### Density and lattice parameter a for a set of crystals of space group P4_132

Given: the density and lattice parameter a of 6 crystals of space group P4_132, as calculated with PBEsol in GPAW 26.7.0. The mean atomic mass follows directly from the formula and is not a calculated value.

```
crystal	density (g/cm³)	mean atomic mass (u)	a (Å)
NaSi2	2.0	26	6.3667
SrSi2	3.5	48	6.5008
Mn	8.6	55	5.9607
Mg3Ru2	5.6	55	6.8791
Cu	9.0	64	6.1688
Zn3Ru2	9.5	80	6.5356
```

Where the density is higher, the mean atomic mass tends to be higher as well. The density follows from two numbers, the mean atomic mass in u and the volume per atom in Å³: their ratio times 1.6605 is the density in g/cm³. The highest density belongs to Zn3Ru2, at 9.5 g/cm³, and the lowest density to NaSi2, at 2.0 g/cm³.